Bulk modulus, Young's modulus, maximum zone-centre phonon frequency without LO shift and volume per atom of crystals of four elements

The table below lists the bulk modulus, Young's modulus, maximum zone-centre phonon frequency without LO shift and volume per atom of 11 crystals of four elements, all calculated with MACE-MPA-0 in MACE.

```
crystal            bulk modulus (GPa)  Young's modulus (GPa)  max. phonon at Γ, no LO shift (cm⁻¹)  volume per atom (Å³)
Ta6MnCoC8 (C2/m)                  344                 337.59                                880.98                10.305
Zr5NbC3N3 (P3m1)                  259                 401.96                                558.15                12.362
NbWMoSi6 (Fmm2)                   257                 423.09                                408.77                13.770
CrNiPdPt (P2/m)                   169                 194.02                                225.81                14.104
AlGaInN3 (Cmc2_1)                 150                 207.59                                716.17                12.595
NiPd2IrGe4 (Pm)                   131                 128.71                                232.82                15.668
LiScPb2O6 (P-31m)                 123                 155.17                                586.24                13.085
CoAuSiGe (Pmn2_1)                 121                  82.32                                338.41                15.034
MnCoNiS4 (Imma)                   108                 115.34                                328.81                15.309
Cu4SiSnO8 (I-4)                   102                  50.91                                753.14                12.498
ZnAg2SnO4 (P-3m1)                  96                  51.88                                536.95                14.522
```

A higher maximum zone-centre phonon frequency without LO shift generally goes along with a smaller volume per atom in this set. Among the departures from this tendency is AlGaInN3. Its maximum zone-centre phonon frequency without LO shift of 716.17 cm⁻¹ exceeds the 558.15 cm⁻¹ of Zr5NbC3N3, whereas its volume per atom (12.595 Å³) is larger than the 12.362 Å³ found for Zr5NbC3N3. CoAuSiGe and CrNiPdPt form one more exception. The maximum zone-centre phonon frequency without LO shift is higher for CoAuSiGe (338.41 cm⁻¹) than for CrNiPdPt (225.81 cm⁻¹), whereas the volume per atom of CoAuSiGe is larger, with 15.034 Å³ against 14.104 Å³ for CrNiPdPt. The highest maximum zone-centre phonon frequency without LO shift in the table belongs to Ta6MnCoC8 (880.98 cm⁻¹), and the lowest to CrNiPdPt (225.81 cm⁻¹). Whether all of these crystals can be prepared is not something these calculations can show, and a number of them exist only on paper.